**Volume per atom and density of crystals that contain arsenic**

Here are 17 crystals that contain arsenic. Their volume per atom and density were calculated with PBEsol in VASP 6.6.1. Only the mean atomic mass is not a calculated value. It follows from the formula.

```
crystal      structure  mean atomic mass (u)  volume per atom (Å³)  density (g/cm³)
AlFe2As3O9        Cmmm                 33.83                 10.19            5.514
AlB5As2N4           Cm                 23.91                 12.08            3.287
AlGa3As2N2        Cmm2                 51.75                 16.22            5.299
Sc2In2As3N      I4/mmm                 69.79                 19.43            5.965
Ga6As4PN          Pmm2                 63.58                 20.03            5.272
Na2CdFeAs2       P-4m2                 60.68                 20.64            4.883
Al4InAs2P3        Imm2                 46.55                 22.33            3.461
LaCoAs3           C2/m                 84.52                 23.32            6.018
Ga4SbAs2P           P1                 72.68                 23.35            5.169
RuSnAs2            R3m                 92.41                 23.71            6.473
AlIn2As3         I-4m2                 80.23                 26.31            5.063
In5As2P3          Imm2                 81.69                 26.49            5.121
Ga3Sb2As         P-4m2                 87.94                 26.55            5.501
Al2In2SbAs3       Pmm2                 78.77                 26.89            4.864
Hg2BiSbAs2          Pc                146.96                 26.91            9.067
AlGaInSb2As         C2                 88.33                 28.55            5.137
Ba3SbAs          Pm-3m                121.73                 45.85            4.408
```

The volume per atom and the mean atomic mass tend to move together: larger volume per atom, higher mean atomic mass. Al2In2SbAs3 breaks the pattern relative to RuSnAs2, with a larger volume per atom (26.89 Å³ vs 23.71 Å³) but a lower mean atomic mass (78.77 u vs 92.41 u).

Al4InAs2P3 and Sc2In2As3N also break the trend: Al4InAs2P3 has the larger volume per atom (22.33 Å³ against 19.43 Å³), yet its mean atomic mass is lower (46.55 u against 69.79 u). The largest volume per atom belongs to Ba3SbAs (45.85 Å³) and the smallest to AlFe2As3O9 (10.19 Å³).